## Mean nearest-neighbour distance and surface energy in a set of films with (001) faces

We calculated the mean nearest-neighbour distance and surface energy of 8 films with (001) faces with PET-OMat-S+D3(BJ) in UPET 0.3.1, and the table collects the results.

| crystal | crystal structure | film | mean nearest-neighbour distance (Å) | surface energy (J/m²) |
|---|---|---|---|---|
| Al2Ru(001) | Fddd | 6.6 Å | 2.58 | 2.233 |
| NaSi2(001) | P4_132 | 4.8 Å | 2.57 | 0.750 |
| Hg2P3Cl(001) | C2/c | 11.2 Å | 2.42 | 0.752 |
| TaAgS3(001) | Pnma | 6.1 Å | 2.37 | 0.308 |
| NiRuSi2(001) | P2_1 | 9.1 Å | 2.36 | 2.585 |
| Ga2AsP(001) | C2/m | 6.7 Å | 2.36 | 0.798 |
| YP5(001) | P2_1/m | 5.2 Å | 2.25 | 1.179 |
| Zn2CuAs2O8(001) | P-1 | 6.3 Å | 1.77 | 0.425 |

In this table, the surface energy and the mean nearest-neighbour distance show no clear relation. The largest mean nearest-neighbour distance belongs to Al2Ru(001), at 2.58 Å. The smallest belongs to Zn2CuAs2O8(001), at 1.77 Å.